# Computed values of band gap and electronic permittivity for crystals that contain oxygen

The following values of band gap and electronic permittivity were computed for 9 crystals that contain oxygen. All calculations were performed with r2SCAN+D3(BJ)-ATM in the unnamed code. The crystal structures had been relaxed with r2SCAN before these calculations were made.

| crystal | band gap (eV) | electronic relative permittivity |
|---|---|---|
| ThTi2O6 (C2/m) | 3.438 | 5.052 |
| ThZr2O6 (C2/m) | 5.019 | 4.165 |
| SiO2 (rutile) | 6.528 | 3.252 |
| Zr2SiGeO8 (I-4m2) | 5.235 | 4.012 |
| YScNb2O8 (I-4) | 3.974 | 4.799 |
| ThZrTiO6 (Cm) | 3.691 | 4.582 |
| MgAlGaO4 (Cm) | 3.983 | 3.254 |
| ScZnGaO4 (R3m) | 2.937 | 4.040 |
| K2TaNbO6 (Cm) | 2.614 | 4.887 |

On the whole, a higher electronic permittivity is accompanied by a smaller band gap, though some exceptions occur. An exception to this is found in YScNb2O8 and ScZnGaO4. The electronic permittivity of YScNb2O8 is higher (4.799 against 4.040), yet its band gap is larger, at 3.974 eV compared with 2.937 eV. The band gap ranges from 2.614 eV for K2TaNbO6 to 6.528 eV for SiO2. A similar electronic permittivity does not guarantee a similar band gap. For Zr2SiGeO8 and ScZnGaO4, the electronic permittivity is 4.012 and 4.040, but the band gap is 5.235 eV and 2.937 eV.